The table covers 8 aluminium vacancies. Their outward shift of the neighbours, density of states near the Fermi level and maximum shift of a host atom were obtained from calculations with r2SCAN in the unnamed plane-wave code.

```
crystal      crystal structure                                                                   defect  mean outward shift of neighbours (Å)  DOS within 0.4 eV of the Fermi level (states/eV per atom)  max. shift of a host atom (Å)
Al3GaIn2As6               C2/m                               Al vacancy (site 2 of 2), cell of 35 atoms                                −0.097                                                      0.211                           0.78
Ti3Al5Co4                   Pm                               Al vacancy (site 2 of 5), cell of 23 atoms                                −0.018                                                      0.650                           0.53
AlGaSbP                    R3m  Al vacancy, −2.25% biaxial strain in the (0001) plane, cell of 27 atoms                                −0.346                                                      0.136                           0.44
Zr5Al2C3                  R-3m                                             Al vacancy, cell of 29 atoms                                 0.004                                                      0.373                           0.06
Y2AlSi2                   Immm                                             Al vacancy, cell of 34 atoms                                −0.040                                                      0.462                           0.06
AlRh                 CsCl type                                             Al vacancy, cell of 31 atoms                                 0.015                                                      0.176                           0.06
NbAlCo2                Heusler                                             Al vacancy, cell of 31 atoms                                 0.014                                                      0.379                           0.05
Nb6AlGa                   Pm-3                                             Al vacancy, cell of 31 atoms                                 0.015                                                      1.199                           0.02
```

The Al vacancy in Al3GaIn2As6 has the largest maximum shift of a host atom in the table (0.78 Å), and the Al vacancy in Nb6AlGa has the smallest maximum shift of a host atom (0.02 Å). Across the table, the maximum shift of a host atom largely falls as the outward shift of the neighbours rises. Compare the Al vacancy in AlRh and the Al vacancy in NbAlCo2: outward shift of the neighbours 0.015 Å and 0.014 Å, maximum shift of a host atom 0.06 Å and 0.05 Å. Despite the larger outward shift of the neighbours, the Al vacancy in AlRh has the larger maximum shift of a host atom. The mean maximum shift of a host atom is 0.41 Å for the 3 crystals that contain gallium and 0.15 Å for all others.